## Table of maximum zone-centre phonon frequency without LO shift and band gap for crystals of space group P6_3/mmc

Below are 7 crystals of space group P6_3/mmc with their maximum zone-centre phonon frequency without LO shift and band gap. I computed every value in VASP at the PBE level.

| crystal | max. phonon at Γ, no LO shift (cm⁻¹) | band gap (eV) |
|---|---|---|
| Al | 314 | 0.0 |
| InCuO2 | 678 | 0.2 |
| Re | 171 | 0.0 |
| BaZrSe3 | 287 | 0.0 |
| RbH | 553 | 3.3 |
| NaCl | 182 | 4.7 |
| YAgO2 | 621 | 2.5 |

The maximum zone-centre phonon frequency without LO shift and the band gap do not follow each other in any clear way here.